**The bulk modulus, band gap, minimum optical phonon frequency and maximum zone-centre phonon frequency without LO shift of crystals that contain lead**

Below are the bulk modulus, band gap, minimum optical phonon frequency and maximum zone-centre phonon frequency without LO shift of 7 crystals that contain lead. All values come from calculations with r2SCAN in the unnamed code.

```
crystal,structure,bulk modulus (GPa),band gap (eV),min. optical phonon at Γ (cm⁻¹),"max. phonon at Γ, no LO shift (cm⁻¹)"
Pb2SeS,P4/mmm,54.0,0.56,-44,88.24
CsRbPb2I6,Pmn2_1,13.0,2.85,17,116.96
Pb3SeS2,P-3m1,55.6,0.68,32,231.02
CdPbAs2,I-42d,48.8,0.00,38,199.04
ZnCdPbO4,Pmma,138.2,0.35,50,606.06
SnPbC2,P3m1,115.3,0.00,54,633.56
Al7Pb,P4/mmm,68.3,0.00,70,316.32
```

On the whole, the minimum optical phonon frequency and the band gap move in opposite directions: where the minimum optical phonon frequency is higher, the band gap is mostly smaller. The trend does not hold for CsRbPb2I6 and Pb2SeS. Although CsRbPb2I6 has the higher minimum optical phonon frequency, 17 cm⁻¹ compared with -44 cm⁻¹, its band gap of 2.85 eV is larger than that of Pb2SeS, 0.56 eV.

Imaginary phonon frequencies appear in the table as negative values. Their presence means that the structure, in the form given, is not stable.